**Table: minimum direct gap and mean nearest-neighbour distance of crystals of space group R32**

Calculated minimum direct gap and mean nearest-neighbour distance for 6 crystals of space group R32 are tabulated here. Method: r2SCAN, program: VASP.

| crystal | minimum direct gap (eV) | mean nearest-neighbour distance (Å) |
|---|---|---|
| SrSc2B2O7 | 4.97 | 1.6053 |
| MgAl2SnO6 | 2.29 | 1.9069 |
| CaAl2SnO6 | 1.73 | 1.9357 |
| SrAl2SnO6 | 1.27 | 1.9612 |
| BaAl2SnO6 | 0.85 | 1.9901 |
| SrZr3O6 | 0.35 | 2.1129 |

The order by mean nearest-neighbour distance is the order by minimum direct gap turned around, for every crystal in the table. Going down the group in MgAl2SnO6 2.29 eV, CaAl2SnO6 1.73 eV, SrAl2SnO6 1.27 eV, BaAl2SnO6 0.85 eV, the minimum direct gap goes down at each step.